Crystals that contain magnesium: band gaps

The table lists band gaps for 9 crystals that contain magnesium, calculated with PBE in Quantum ESPRESSO 7.5. All structures used here come from a prior relaxation with PBEsol. The mean atomic mass is fixed by the chemical formula rather than computed.

| crystal | structure | band gap (eV) | mean atomic mass (u) |
|---|---|---|---|
| MgSnN2 | R3m | 0.00 | 42.76 |
| BaLi2MgAs2O8 | P-3 | 4.01 | 32.38 |
| MgCd3O4 | Amm2 | 0.36 | 53.19 |
| MgZn2O3 | I-4m2 | 1.50 | 33.84 |
| Mg2SeS | R3m | 2.74 | 39.91 |
| Mg2SiGeO6 | R3 | 4.67 | 24.53 |
| BaMg2Bi2 | P-3m1 | 0.60 | 120.78 |
| Mg3In2 | R-3m | 0.00 | 60.51 |
| Mg3CdH5F3 | Amm2 | 2.80 | 20.61 |

Crystals with a higher mean atomic mass mostly have a smaller band gap. BaMg2Bi2 and MgSnN2 go against this. The mean atomic mass is 120.78 u for BaMg2Bi2 and 42.76 u for MgSnN2, while the band gap is 0.60 eV for BaMg2Bi2 and 0.00 eV for MgSnN2, so BaMg2Bi2 has the larger band gap despite its higher mean atomic mass.

Calculations of this kind do not show whether all of these crystals can be made, and some of them exist only on paper.